**Computed volume per atom and formation energy, crystals of space group R3m**

For 10 crystals of space group R3m, the table shows volume per atom and formation energy. These are results of PBEsol calculations run in Quantum ESPRESSO. The column of mean atomic mass needs no calculation, only the formula.

```
crystal     mean atomic mass (u)  volume per atom (Å³)  formation energy (eV/atom)
LaYB6C6                    26.05                  9.66                       -0.08
V2AlC                      35.22                 11.69                       -0.58
ScCuSO                     39.14                 14.39                       -1.78
Zr2Ti2MoC5                 43.42                 11.02                       -0.72
Mg2Ag2CO                   48.73                 14.86                       -0.01
Co2Ni2Pt                   86.07                 11.62                        0.05
BaHfO2                     86.95                 19.63                       -2.36
ZrHf2CN                    94.84                 14.38                       -1.17
Mg2Cd3Te5                 102.38                 33.96                       -0.55
Ge4SnTe5                  104.72                 27.08                       -0.13
```

Crystals with a larger volume per atom mostly have a higher mean atomic mass as well. ScCuSO and Co2Ni2Pt are an exception. The volume per atom of ScCuSO, 14.39 Å³, exceeds that of Co2Ni2Pt, 11.62 Å³, yet the mean atomic mass of ScCuSO is lower: 39.14 u against 86.07 u.